# Computed band gaps for crystals of two elements

With G0W0@PBE in ABINIT, the band gaps were calculated for 9 crystals of two elements. The table collects the results. The geometries come from an earlier relaxation with PBEsol. The mean atomic mass is not a result of the calculations. It follows directly from the chemical formula.

```
crystal     structure  mean atomic mass (u)  band gap (eV)
CaS         rock salt                 36.07            4.1
CaTe        rock salt                 83.84            2.7
BeSe         wurtzite                 43.99            4.4
K2O      antifluorite                 31.40            3.3
CuI       zinc blende                 95.22            1.9
MgS         rock salt                 28.18            4.3
SrS         rock salt                 59.84            4.0
Sc2O3           P-3m1                 27.58            5.4
BaS         rock salt                 84.70            3.5
```

Crystals with a higher mean atomic mass mostly have a smaller band gap, though not every pair follows this. One exception is BeSe: its mean atomic mass is higher than that of K2O (43.99 u against 31.40 u), yet its band gap is larger, at 4.4 eV against 3.3 eV. Along MgS 4.3 eV, CaS 4.1 eV, SrS 4.0 eV, BaS 3.5 eV, where one element moves down its group of the periodic table, the band gap goes down at every step. At the top end of the band gap range stands Sc2O3 with 5.4 eV. The bottom end is CuI with 1.9 eV.